**Change in volume per atom, distance to the site's neighbours and density of states near the Fermi level for point defects in crystals that contain carbon, as calculated**

For 11 point defects in crystals that contain carbon, the table gives the change in volume per atom, distance to the site's neighbours and density of states near the Fermi level. These are calculated values, obtained with PBE in VASP 6.6.1.

```
crystal     crystal structure                                            defect  change in volume (%)  mean distance to neighbours (Å)  DOS within 0.4 eV of the Fermi level (states/eV per atom)
Si2C                     C2/m                                          12.5% As                 2.518                           2.1538                                                      0.218
Si5C                     P3m1                         N-doped, cell of 24 atoms                 1.958                           2.1762                                                      0.151
Hf4C3N                   R-3m                                            25% Zr                 1.076                           2.3542                                                      0.154
ZrTaCN                    R3m  25% Nb, +4.5% biaxial strain in the (0001) plane                 0.095                           2.3066                                                      0.345
Si7GeC6                  Imm2                                          14.3% In                 7.409                           2.2421                                                      0.078
Hf3TaC2N2                R-3m                        Zr-doped, cell of 32 atoms                 0.230                           2.2977                                                      0.285
Ta4C3                     R3m                         P-doped, cell of 28 atoms                 2.889                           2.3725                                                      0.327
TiCrAlC                P6_3mc                         V-doped, cell of 32 atoms                −0.840                           2.0255                                                      0.586
Ti3Nb2C2N3                R3m                                           16.7% W                −0.404                           2.1675                                                      0.377
Zr4C3N                  Pm-3m                         F-doped, cell of 32 atoms                 0.602                           2.4862                                                      0.214
Ta3Nb2C5               I4/mmm                                             20% B                 1.554                           2.2631                                                      0.339
```

The density of states near the Fermi level is highest for V-doped TiCrAlC, at 0.586 states/eV per atom, and lowest for Si7GeC6 with 14.3% In, at 0.078 states/eV per atom. If we compare two crystals, the one with the larger change in volume per atom will in most cases have the lower density of states near the Fermi level. One exception: P-doped Ta4C3 has a larger change in volume per atom than Hf4C3N with 25% Zr (2.889 % against 1.076 %), while its density of states near the Fermi level is higher (0.327 states/eV per atom against 0.154 states/eV per atom). The mean density of states near the Fermi level is 0.149 states/eV per atom for the 3 crystals that contain silicon and 0.328 states/eV per atom for all the others.